# Calculated elastic constant C12 and density of crystals of two elements

Listed are 13 crystals of two elements together with their elastic constant C12 and density. The numbers come from calculations with HISS, run in the unnamed plane-wave code. No calculation is behind the mean atomic mass. It is fixed by the composition given in the formula.

| crystal | structure | C12 (GPa) | density (g/cm³) | mean atomic mass (u) |
|---|---|---|---|---|
| MgS | wurtzite | 51.38 | 2.08 | 28.18 |
| Cd2Si | antifluorite | 47.57 | 6.38 | 84.30 |
| In2Rh | antifluorite | 89.71 | 8.87 | 110.85 |
| ScCo | CsCl type | 67.03 | 5.84 | 51.94 |
| Na3P | ReO3 type | 0.72 | 1.01 | 24.99 |
| Zn2Si | antifluorite | 62.91 | 5.20 | 52.95 |
| V2W | I4/mmm | 230.77 | 11.46 | 95.24 |
| ZnS | wurtzite | 60.75 | 4.13 | 48.72 |
| Au3N | ReO3 type | 71.08 | 12.96 | 151.23 |
| TaPd | P4/nmm | 218.46 | 14.69 | 143.69 |
| Ag3P | ReO3 type | 9.81 | 5.30 | 88.65 |
| ScCu | CsCl type | 57.69 | 5.17 | 54.25 |
| Pt3Re | I4/mmm | 284.22 | 21.94 | 192.86 |

There is a general tendency for a higher density to go with a higher elastic constant C12. Do not expect it to hold for every pair. A case that breaks the pattern is Cd2Si. Its density of 6.38 g/cm³ is higher than the 5.20 g/cm³ of Zn2Si, and yet its elastic constant C12, at 47.57 GPa, is lower than the 62.91 GPa of Zn2Si.

There is also an exception in Ag3P relative to ZnS. Its density of 5.30 g/cm³ is higher than the 4.13 g/cm³ of ZnS, but its elastic constant C12 of 9.81 GPa is lower than ZnS's 60.75 GPa. Of all entries, Pt3Re has the highest elastic constant C12 (284.22 GPa) and Na3P has the lowest elastic constant C12 (0.72 GPa).